## Table: maximum shift of a host atom and outward shift of the neighbours of silicon vacancies

The following 13 silicon vacancies were calculated with PBEsol in VASP 6.6.1. The table gives their maximum shift of a host atom and outward shift of the neighbours.

```
crystal,crystal structure,defect,max. shift of a host atom (Å),mean outward shift of neighbours (Å)
Si13Ge,R3m,"Si vacancy (site 1 of 13), cell of 41 atoms",1.12,-0.5
Si3Ge7,R3m,"Si vacancy (site 2 of 3), cell of 29 atoms",0.65,-0.4
Si,I4_1/amd,"Si vacancy, −0.8% biaxial strain in the (001) plane, cell of 31 atoms",0.48,-0.3
Si7Sn,P-43m,"Si vacancy (next to 4 Si), cell of 31 atoms",0.56,-0.3
ZrCo2Si2,I4/mmm,"Si vacancy, cell of 24 atoms",0.19,-0.1
SiGeN2O,Cm,"Si vacancy, −2.25% biaxial strain in the (100) plane, cell of 29 atoms",0.50,-0.1
W2MoSi6,C222,"Si vacancy (next to 1 Mo, 5 Si and 4 W), cell of 35 atoms",0.19,-0.1
Ru4Si3Ge,R3,"Si vacancy, cell of 31 atoms",0.12,0.0
FeSi,P2_13,"Si vacancy, cell of 31 atoms",0.09,0.0
FePtSi4,R-3m,"Si vacancy (3-fold site), cell of 23 atoms",0.12,0.0
NdRh2Si2,I4/mmm,"Si vacancy, cell of 24 atoms",0.10,0.0
Si3N4,P6_3/m,"Si vacancy, cell of 27 atoms",0.16,0.1
Al2SiO5,P-1,"Si vacancy (site 1 of 2), cell of 31 atoms",0.23,0.2
```

There is an inverse tendency: where the outward shift of the neighbours is larger, the maximum shift of a host atom is usually smaller. One exception is the Si vacancy in Al2SiO5 compared with the Si vacancy in Ru4Si3Ge. Its outward shift of the neighbours of 0.2 Å exceeds the 0.0 Å of the Si vacancy in Ru4Si3Ge, while its maximum shift of a host atom of 0.23 Å is larger than the 0.12 Å of the Si vacancy in Ru4Si3Ge.

A mean maximum shift of a host atom of 0.60 Å is found for the 4 crystals that contain germanium. The other crystals average 0.24 Å. The Si vacancy in Si13Ge shows the largest maximum shift of a host atom in the table (1.12 Å). The smallest maximum shift of a host atom belongs to the Si vacancy in FeSi (0.09 Å).